**Survey of formation energy, mean nearest-neighbour distance and density across crystals of space group Fmm2**

Calculations with PET-OMat-S in UPET provided the formation energy, mean nearest-neighbour distance and density of 16 crystals of space group Fmm2, which are presented in the following table. Unlike the other columns, the mean atomic mass is not a result of the calculations but is obtained from the formula of each crystal.

| crystal | formation energy (eV/atom) | mean atomic mass (u) | mean nearest-neighbour distance (Å) | density (g/cm³) |
|---|---|---|---|---|
| HfTa3Si2 | -0.588 | 129.6 | 2.633 | 12.87 |
| ZrTa3Si2 | -0.594 | 115.0 | 2.644 | 11.30 |
| TiTa3Si2 | -0.608 | 107.8 | 2.599 | 11.18 |
| W5Si9Sn | -0.176 | 86.0 | 2.608 | 9.98 |
| TaV7N8 | -1.212 | 40.6 | 2.064 | 7.55 |
| Zn2Hg2TeSe3 | -0.396 | 112.1 | 2.580 | 6.53 |
| Al3InPd2 | -0.462 | 68.1 | 2.651 | 6.43 |
| GaAgHg2Se2S2 | -0.315 | 100.1 | 2.465 | 6.32 |
| Al2Ga2Bi3As | -0.022 | 111.9 | 2.625 | 6.02 |
| Cu2HgGeTe2S2 | -0.168 | 90.0 | 2.446 | 6.01 |
| TiTaAl9W | -0.297 | 54.6 | 2.693 | 5.82 |
| Al3InCu2 | -0.055 | 53.8 | 2.594 | 5.52 |
| Al2Ga2BiAs3 | -0.252 | 78.4 | 2.524 | 5.04 |
| Al2Ga5InSb2P6 | -0.333 | 59.2 | 2.450 | 4.16 |
| Si2GeSn | 0.173 | 61.9 | 2.470 | 3.94 |
| Na4PC4N3 | -0.017 | 17.7 | 1.701 | 1.58 |

The data suggest an inverse tendency: where the formation energy is higher, the density is usually lower. Al2Ga2Bi3As and Al2Ga5InSb2P6 go against this tendency. Al2Ga2Bi3As has the higher formation energy of the two (-0.022 eV/atom against -0.333 eV/atom). Yet its density is higher: 6.02 g/cm³ against 4.16 g/cm³. A further exception concerns HfTa3Si2 and TaV7N8: HfTa3Si2 has the higher formation energy (-0.588 eV/atom against -1.212 eV/atom), yet its density is higher than that of TaV7N8 (12.87 g/cm³ against 7.55 g/cm³). The formation energy ranges from -1.212 eV/atom for TaV7N8 to 0.173 eV/atom for Si2GeSn. In the sequence TiTa3Si2 -0.608 eV/atom, ZrTa3Si2 -0.594 eV/atom, HfTa3Si2 -0.588 eV/atom, only one element changes, descending one group of the periodic table, and each step raises the formation energy.